## Data brief: estimated Vickers hardness and elastic constant C12 of crystals that contain arsenic

This brief covers 14 crystals that contain arsenic. Their estimated Vickers hardness and elastic constant C12 were calculated with LDA, run in GPAW.

| crystal | structure | estimated Vickers hardness (GPa) | C12 (GPa) |
|---|---|---|---|
| Al4SbAs2P | P-42m | 6 | 55.2 |
| AlAs | wurtzite | 6 | 53.2 |
| GaAs | wurtzite | 7 | 50.9 |
| AlAs | Pa-3 | 7 | 46.9 |
| In4SbAs2P | P-42m | 4 | 46.9 |
| InAs | wurtzite | 4 | 46.0 |
| AlBAs2 | R3m | 9 | 45.0 |
| In4SbAs3 | P-43m | 4 | 43.8 |
| Al2SbAs | R3m | 5 | 40.2 |
| AlGa2AsP2 | I-4m2 | 7 | 35.4 |
| Al2GaAs2P | I-4m2 | 7 | 33.7 |
| GaB2SbAs2 | I-4m2 | 11 | 27.9 |
| In3SbAs2 | I-4m2 | 4 | 27.9 |
| Al2GaSbAs2 | I-4m2 | 6 | 27.8 |

In this table the estimated Vickers hardness and the elastic constant C12 show no clear relation. Of the entries, 5 contain gallium. Their mean elastic constant C12 is 35.1 GPa, compared with 45.0 GPa for the others.